Calculated band gaps of crystals that contain zinc

For 7 crystals that contain zinc we calculated the band gaps with r2SCAN+D3(BJ) in the unnamed code, and the results are in the table below. Before these calculations, all structures were relaxed with PBE. The mean atomic mass is simply derived from the formula, so it does not depend on the calculations.

```
crystal             band gap (eV)  mean atomic mass (u)
Zn2Cd3S5 (Cm)               1.762                    63
ZnHg2Se3 (C2)               1.329                   117
ZnHg2Te3 (C2)               0.888                   142
Zn2Cd2Te3Se (R3m)           0.886                   102
Zn3CdO4 (P3m1)              0.578                    47
ZnCd2HgSe4 (Cm)             0.512                   101
Zn2Hg3Te3Se2 (R3m)          0.000                   127
```

The largest band gap in the table belongs to Zn2Cd3S5 (1.762 eV), the smallest band gap to Zn2Hg3Te3Se2 (0.000 eV). For these crystals, knowing the mean atomic mass tells you little about the band gap.